Calculated minimum direct gaps for crystals of space group C2/m

Below you'll find minimum direct gaps for 17 crystals of space group C2/m. These are calculated values. I used VASP 6.6.1 with optB88-vdW. The structures were relaxed with PBEsol before these calculations. I didn't calculate the mean atomic mass. It's taken from the formula of each crystal.

| crystal | mean atomic mass (u) | minimum direct gap (eV) |
|---|---|---|
| Lu2Pb2O7 | 79.67 | 1.200 |
| Sc5InN6 | 35.30 | 1.271 |
| Ti3SiO8 | 24.97 | 1.495 |
| GaInO3 | 46.51 | 1.548 |
| TaNbO5 | 50.55 | 1.890 |
| SiGe3O8 | 31.16 | 2.198 |
| Ti4Pb2O9F2 | 46.34 | 2.635 |
| Lu2Sn2O7 | 63.58 | 2.738 |
| Hf3SiO8 | 57.63 | 2.795 |
| HfTiO4 | 48.39 | 3.421 |
| AlGaO3 | 28.94 | 3.680 |
| SrCa3O4 | 33.98 | 3.800 |
| Sr2ZrHfO6 | 54.09 | 3.967 |
| ScGaO3 | 32.54 | 4.135 |
| Lu2C2O7 | 44.18 | 4.340 |
| Lu2Si2O7 | 47.10 | 4.830 |
| Rb2K3Cl5 | 46.55 | 5.279 |

The minimum direct gap ranges from 1.200 eV for Lu2Pb2O7 to 5.279 eV for Rb2K3Cl5. I looked for a relation between minimum direct gap and mean atomic mass. In this table there isn't a clear one.